The table lists the density, volume per atom and formation energy of 11 crystals of space group C222 that contain lead, which we calculate with PBEsol in VASP.

```
crystal      density (g/cm³)  volume per atom (Å³)  formation energy (eV/atom)
PdPtPb8                 12.1                26.936                     -0.1220
AuPdPb8                 11.8                27.535                     -0.0758
AgAuPb8                 11.6                28.189                      0.0152
ZnPdPb8                 11.1                27.390                     -0.0204
CdNiPb8                 10.9                27.749                      0.0531
Na4AuPd3Pb4              8.9                22.358                     -0.2640
SiGePb2                  8.8                24.168                      0.3830
K4AuPd3Pb4               8.1                25.653                     -0.2103
Si5Pb3                   7.4                21.398                      0.2825
Sn9Pb3O16                6.6                17.420                     -1.2559
TiPb2O6                  4.3                23.685                     -1.3353
```

Sorting the rows by density shows that the volume per atom mostly grows along with it, so a higher density tends to mean a larger volume per atom. PdPtPb8 and CdNiPb8 go against this tendency. The density of PdPtPb8 is higher (12.1 g/cm³ against 10.9 g/cm³), yet its volume per atom is smaller (26.936 Å³ against 27.749 Å³). The tendency fails for Na4AuPd3Pb4 and K4AuPd3Pb4 too. Here Na4AuPd3Pb4 reaches the higher density (8.9 g/cm³ against 8.1 g/cm³), and yet the volume per atom of Na4AuPd3Pb4 is smaller than that of K4AuPd3Pb4, at 22.358 Å³ compared with 25.653 Å³. To obtain the density, the report divides the mean atomic mass (in u) by the volume per atom (in Å³) and multiplies by 1.6605, which yields g/cm³. The volume per atom ranges from 17.420 Å³ for Sn9Pb3O16 to 28.189 Å³ for AgAuPb8.